Computed density, elastic constant C44 and elastic constant C12 of crystals that contain selenium

For 13 crystals that contain selenium I calculated the density, elastic constant C44 and elastic constant C12 with r2SCAN+D3(BJ), running the calculations in VASP. The results are in the table that follows.

| crystal | structure | density (g/cm³) | C44 (GPa) | C12 (GPa) |
|---|---|---|---|---|
| PtSe2 | CdI2 type | 9.32 | 27.1 | 58.13 |
| Sb4Se3 | R-3m | 6.07 | 25.7 | 27.76 |
| CdSe | P6_3/mmc | 5.86 | 18.0 | 67.33 |
| WSe2 | R3m | 9.19 | 15.4 | 43.11 |
| PdSe2 | CdI2 type | 7.40 | 14.3 | 58.94 |
| SnSe2 | CdI2 type | 5.83 | 9.1 | 29.78 |
| In2TeSe | R3m | 5.55 | 9.0 | 19.13 |
| CdSe | NiAs type | 6.93 | 8.8 | 61.74 |
| Ga2TeSe | R3m | 5.22 | 8.1 | 21.81 |
| Al2TeSe | R3m | 3.86 | 7.6 | 22.34 |
| SnSe2 | R-3m | 5.83 | 7.1 | 27.24 |
| Se2C | rutile | 3.07 | 3.7 | 4.23 |
| SeCO | R3m | 2.61 | 2.9 | 4.28 |

I find the highest elastic constant C12 for CdSe (P6_3/mmc), 67.33 GPa, and the lowest for Se2C, 4.23 GPa. A higher density usually goes with a higher elastic constant C12 here.

WSe2 and CdSe (P6_3/mmc) go against this: with 9.19 g/cm³ against 5.86 g/cm³, WSe2 has the higher density, while its elastic constant C12 (43.11 GPa) is lower than that of CdSe (P6_3/mmc) (67.33 GPa). For Al2TeSe 22.34 GPa, Ga2TeSe 21.81 GPa, In2TeSe 19.13 GPa, where one element is replaced by the next heavier member of its group, the elastic constant C12 goes down every time.